Crystals that contain germanium: computed maximum zone-centre phonon frequency without LO shift and Fermi velocity

Here are the calculated maximum zone-centre phonon frequency without LO shift and Fermi velocity for 12 crystals that contain germanium, obtained with r2SCAN in the unnamed plane-wave code.

\begin{tabular}{lrrr}
\hline
crystal & structure & max. phonon at Γ, no LO shift (cm⁻¹) & mean Fermi velocity (×10⁵ m/s) \\
\hline
TiTaGe2 & Pmmm & 221.2 & 4.089 \\
TaVGe & P3m1 & 295.6 & 3.286 \\
TaGe & rock salt & 237.0 & 6.247 \\
CoGe2 & fluorite & 222.5 & 6.350 \\
SiGe2C & Pmm2 & 752.2 & 9.549 \\
HfTiGe2 & P4/mmm & 255.3 & 4.060 \\
GePb2C & P3m1 & 448.5 & 3.771 \\
Ti2SiGe & P2/m & 350.4 & 3.717 \\
BaAlGe & P-6m2 & 341.9 & 4.863 \\
WMoSiGe & P3m1 & 424.2 & 4.324 \\
MnRu2Ge & Heusler & 263.4 & 3.390 \\
HfNbGe2 & P4/mmm & 250.6 & 4.488 \\
\hline
\end{tabular}

Sorting by Fermi velocity does not sort the maximum zone-centre phonon frequency without LO shift in any recognizable way. The mean maximum zone-centre phonon frequency without LO shift is 508.9 cm⁻¹ for the 3 crystals that contain silicon and 281.8 cm⁻¹ for the remainder. Of the crystals in the table, SiGe2C has the highest maximum zone-centre phonon frequency without LO shift, 752.2 cm⁻¹, and TiTaGe2 the lowest maximum zone-centre phonon frequency without LO shift, 221.2 cm⁻¹.